### Lattice parameter a and density of crystals with the zinc-blende structure from calculation

Calculations with GFN1-xTB in tblite provided the lattice parameter a and density of the 9 crystals with the zinc-blende structure listed here. The column with the mean atomic mass follows from the formula alone.

| crystal | mean atomic mass (u) | a (Å) | density (g/cm³) |
|---|---|---|---|
| BiSe | 144 | 6.73 | 6.3 |
| AgI | 117 | 6.60 | 5.4 |
| CuI | 95 | 6.19 | 5.3 |
| AgBr | 94 | 6.32 | 4.9 |
| SiSn | 73 | 6.03 | 4.4 |
| GaAs | 72 | 5.78 | 5.0 |
| CuBr | 72 | 5.81 | 4.9 |
| CuCl | 49 | 5.51 | 3.9 |
| NiSi | 43 | 5.25 | 4.0 |

In general, the mean atomic mass is higher where the density is higher. GaAs does not follow this tendency: its density is higher than that of AgBr (5.0 g/cm³ compared with 4.9 g/cm³), yet its mean atomic mass is lower (72 u compared with 94 u).